# Debye temperature, elastic constant C11 and formation energy of crystals that contain aluminium

The table below gives the calculated Debye temperature, elastic constant C11 and formation energy of 9 crystals that contain aluminium, obtained with SevenNet-0+D3(BJ) in SevenNet.

```
crystal,elastic Debye temperature (K),C11 (GPa),formation energy (eV/atom)
Al3InO6 (R3),699.0,373.77,-2.716
AlN (wurtzite),846.1,349.69,-1.545
LaYAlGaO6 (R3),486.7,303.80,-3.113
Ba2TaAlO6 (P4/mmm),519.1,298.15,-3.083
Al2GaInSe6 (R3),227.5,116.69,-0.600
ZnAl2SiAs4 (I-42m),297.9,93.99,-0.293
AlGa2InSbAs3 (R3m),215.7,79.30,-0.224
AlGa3In2Sb6 (P3m1),172.4,62.27,-0.061
AlIn6Sb7 (R3),150.9,60.15,-0.043
```

AlIn6Sb7 has the highest formation energy in the table (-0.043 eV/atom), and LaYAlGaO6 the lowest formation energy (-3.113 eV/atom). The elastic constant C11 generally runs against the formation energy: where one is higher, the other is usually lower. Not every pair fits. Al3InO6 has a formation energy of -2.716 eV/atom and LaYAlGaO6 one of -3.113 eV/atom, yet the elastic constant C11 of Al3InO6 (373.77 GPa) is higher than that of LaYAlGaO6 (303.80 GPa). AlN and Ba2TaAlO6 go against the tendency too. Although the formation energy of AlN (-1.545 eV/atom) is higher than that of Ba2TaAlO6 (-3.083 eV/atom), the elastic constant C11 of AlN (349.69 GPa) is higher than that of Ba2TaAlO6 (298.15 GPa). The mean formation energy is -2.971 eV/atom for the 3 crystals that contain oxygen and -0.461 eV/atom for the others.